Films that contain phosphorus: surface energy and band gap

Let's start with the table. It has 15 films that contain phosphorus, and the surface energy and band gap for each come from calculations with PBEsol in GPAW 26.7.0.

| crystal | crystal structure | film | surface energy (J/m²) | band gap (eV) |
|---|---|---|---|---|
| TaNbP2(100) | Imm2 | 8.3 Å | 3.06 | 0.000 |
| Ta2NbP3(10-10) | P-62m | 14.8 Å | 2.83 | 0.000 |
| Nb2AsP(100) | Imm2 | 8.4 Å | 2.72 | 0.000 |
| TaP2(100) | C2/m | 7.7 Å | 2.63 | 0.000 |
| YNi2P2(100) | I4/mmm | 3.8 Å | 1.74 | 0.000 |
| SrMn2P2(11-20) | P-3m1 | 7.5 Å | 1.22 | 0.000 |
| CaAgP(10-10) | P-62m | 18.0 Å | 1.12 | 0.000 |
| NiP(010) | Pbca | 3.4 Å | 0.90 | 0.000 |
| AlIn2P3(10-10) | P-3m1 | 13.0 Å | 0.82 | 0.000 |
| SrSnP(100) | P4/nmm | 10.8 Å | 0.74 | 0.000 |
| SrZn2P2(11-20) | P-3m1 | 4.0 Å | 0.73 | 1.513 |
| Hf2P2S(11-20) | P-3m1 | 3.8 Å | 0.71 | 0.000 |
| InP(110) | zinc blende | 16.6 Å | 0.70 | 0.970 |
| ZnP2(100) | Pna2_1 | 9.2 Å | 0.62 | 1.255 |
| In3SbP2(100) | I-4m2 | 10.8 Å | 0.56 | 0.555 |

A crystal with a higher surface energy here usually has a smaller band gap, though it isn't a strict rule. If you compare SrZn2P2(11-20) with In3SbP2(100), it goes against the trend. SrZn2P2(11-20) has the higher surface energy (0.73 J/m² against 0.56 J/m²), and still its band gap (1.513 eV) is larger than that of In3SbP2(100) (0.555 eV). For surface energy, the two ends are TaNbP2(100) at 3.06 J/m² and In3SbP2(100) at 0.56 J/m².